**Computed maximum gap near the Fermi level, distance to the site's neighbours and substitution energy of aluminium-doped crystals that contain sulfur**

Each row is one of 8 aluminium-doped crystals that contain sulfur. The columns hold maximum gap near the Fermi level, distance to the site's neighbours and substitution energy. The values come from PBEsol calculations run in VASP.

```
crystal      crystal structure                                                                defect  max. gap near the Fermi level (eV)  mean distance to neighbours (Å)  substitution energy (eV)
HfSnS4                    Imma                                            Al-doped, cell of 24 atoms                                0.25                             2.45                    −0.860
Mg3ZnS4                  P-6m2                                            Al-doped, cell of 32 atoms                                1.61                             2.44                     0.263
Pb5Se4S                   R-3m                                            Al-doped, cell of 30 atoms                                0.47                             2.65                     0.310
ZnCdSeS                   P3m1                                            Al-doped, cell of 36 atoms                                0.29                             2.36                     0.407
La3BePS4                 P-43m                                            Al-doped, cell of 36 atoms                                1.52                             2.22                     0.794
Mg2Zn4Se3S3               P3m1                                            Al-doped, cell of 36 atoms                                1.37                             2.35                     0.823
ZnS                     P6_3mc  Al-doped, +1.6% biaxial strain in the (0001) plane, cell of 32 atoms                                2.00                             2.30                     1.006
Zn5SeS4                     Cm                                            Al-doped, cell of 30 atoms                                1.75                             2.30                     1.119
```

- The distances to the site's neighbours mostly run against the substitution energies. A crystal with a higher substitution energy usually has a smaller distance to the site's neighbours.
- Compare Al-doped ZnS with Al-doped La3BePS4. The substitution energy of Al-doped ZnS, 1.006 eV, is higher than the 0.794 eV of Al-doped La3BePS4. The distance to the site's neighbours of Al-doped ZnS, 2.30 Å, is larger than the 2.22 Å of Al-doped La3BePS4. This goes against the tendency.
- The substitution energy ranges from −0.860 eV for Al-doped HfSnS4 to 1.119 eV for Al-doped Zn5SeS4.

The defects carry no charge. Atoms added or removed are taken from or given to the pure elements.